# Debye temperature and band gap across a set of crystals that contain selenium

Using VASP with r2SCAN, the Debye temperature and band gap were calculated for 8 crystals that contain selenium. The table below shows what came out.

```
crystal           elastic Debye temperature (K)  band gap (eV)
BeSe (rock salt)                         501.70            0.3
Cd3SeS2 (Imm2)                           202.98            1.3
LuTlSe2 (R-3m)                           198.66            1.3
EuSe (rock salt)                         239.37            0.0
CaSe (rock salt)                         346.29            2.5
Cd5HgSeS5 (P31m)                         196.04            1.2
Ga2SiSe (I-42d)                          341.21            1.4
Sc2Se3 (Immm)                            318.79            1.0
```

The band gap spans a range from 0.0 eV for EuSe up to 2.5 eV for CaSe. These are the smallest and largest values in the table. If we compare the band gap with the Debye temperature, no clear pattern appears. Knowing one of them here does not tell us much about the other.